### Formation energy, shear modulus and bulk modulus of crystals that contain cobalt

The table below lists the formation energy, shear modulus and bulk modulus of 9 crystals that contain cobalt, as calculated with PET-OMat-S in UPET 0.3.1.

| crystal | formation energy (eV/atom) | shear modulus (GPa) | bulk modulus (GPa) |
|---|---|---|---|
| CoNi8Ru3 (Pmmm) | 0.15 | 86.59 | 198.6 |
| Mn2Co2Ni3Pd (Pmm2) | −0.05 | 71.67 | 158.9 |
| Co2NiPt5 (I4/mmm) | −0.07 | 90.15 | 203.7 |
| AlFe2Co (P4/mmm) | −0.21 | 38.97 | 154.6 |
| CoNiB (Ima2) | −0.24 | 104.69 | 256.8 |
| NbCoSi2 (P4/mmm) | −0.28 | 49.43 | 175.1 |
| Co2NiRuSi8 (Pmmm) | −0.39 | 46.02 | 154.4 |
| CoPt3SiGe3 (Pm) | −0.46 | 58.62 | 152.0 |
| V3Co4NiSi4 (Pm) | −0.52 | 79.51 | 195.0 |

Of the crystals listed, CoNiB has the highest shear modulus, 104.69 GPa, and AlFe2Co the lowest, 38.97 GPa. A tendency can be seen in the table: a higher shear modulus mostly comes with a higher bulk modulus. Not every pair follows this pattern. For CoPt3SiGe3 the shear modulus is 58.62 GPa and for AlFe2Co it is 38.97 GPa, so CoPt3SiGe3 has the higher shear modulus, yet the bulk modulus of CoPt3SiGe3, 152.0 GPa, is lower than the 154.6 GPa of AlFe2Co. Separating the 6 crystals that contain nickel from the others gives mean shear moduli of 79.77 GPa and 49.01 GPa, respectively.